### Films with (100) faces: mean nearest-neighbour distance and surface energy

Listed below are the mean nearest-neighbour distance and surface energy of 9 films with (100) faces. All values were obtained from calculations with PBEsol in GPAW 26.7.0.

```
crystal          crystal structure    film  mean nearest-neighbour distance (Å)  surface energy (J/m²)
CoB(100)                      Pnma   7.6 Å                                1.924                   3.53
Sr2HfTiO6(100)                I4/m  11.2 Å                                2.046                   1.19
ScCu2PS2(100)               I4/mmm   7.3 Å                                2.312                   0.84
TiCoSiGe(100)               Pmn2_1   5.7 Å                                2.381                   1.64
TiSi(100)                     Pnma   6.5 Å                                2.431                   2.56
AlIn2As3(100)                I-4m2   8.4 Å                                2.537                   0.62
Cd2HgSe2S(100)                Imm2   6.4 Å                                2.546                   0.35
NaZnP(100)                  P4/nmm  12.0 Å                                2.584                   0.59
Na2CdSnTe4(100)              I-42m   8.2 Å                                2.902                   0.18
```

As a rule, the crystals with the larger mean nearest-neighbour distance are those with the lower surface energy. This does not hold for TiSi(100) and Sr2HfTiO6(100). The mean nearest-neighbour distance of TiSi(100) is larger (2.431 Å against 2.046 Å), but its surface energy is higher (2.56 J/m² against 1.19 J/m²). The lowest surface energy is obtained for Na2CdSnTe4(100), with 0.18 J/m², and the highest for CoB(100), with 3.53 J/m².